## Effective hole mass and volume per atom of crystals that contain aluminium

This table lists 12 crystals that contain aluminium. For each one it gives the effective hole mass and volume per atom. All values were calculated with PBEsol in VASP.

```
crystal               hole mass (mₑ)  volume per atom (Å³)
Al2GaSb3 (P3m1)                  0.1                 29.08
Al3Ga3Sb5P (Cm)                  0.1                 27.36
Al2Ga4As3P3 (Pm)                 0.2                 21.46
Al3Ga3Sb2As3P (P31m)             0.2                 24.15
Al3GaAs3P (R3m)                  0.2                 22.23
Al2In6AsP7 (P3m1)                0.2                 24.41
Al2GaAs2P (Cm)                   0.2                 21.98
AlAgSiTe4 (I-4)                  0.2                 29.59
Al5AsP4 (Imm2)                   0.4                 20.93
AlGa2B3N6 (P31m)                 0.8                  8.43
AlInS3 (Cm)                      1.0                 20.66
YAl7N8 (P3m1)                    1.0                 11.24
```

Which crystal has the largest volume per atom? That's AlAgSiTe4, at 29.59 Å³. The smallest belongs to AlGa2B3N6, at 8.43 Å³. Now compare the volume per atom with the effective hole mass. A larger volume per atom mostly comes with a smaller effective hole mass.

Here's an exception. The volume per atom of AlAgSiTe4, 29.59 Å³, is larger than the 27.36 Å³ of Al3Ga3Sb5P. Even so, the effective hole mass of AlAgSiTe4 is larger: 0.2 mₑ, where Al3Ga3Sb5P has 0.1 mₑ. Compare Al5AsP4 and AlInS3. The volume per atom is almost the same, 20.93 Å³ and 20.66 Å³. The effective hole mass isn't: 0.4 mₑ against 1.0 mₑ.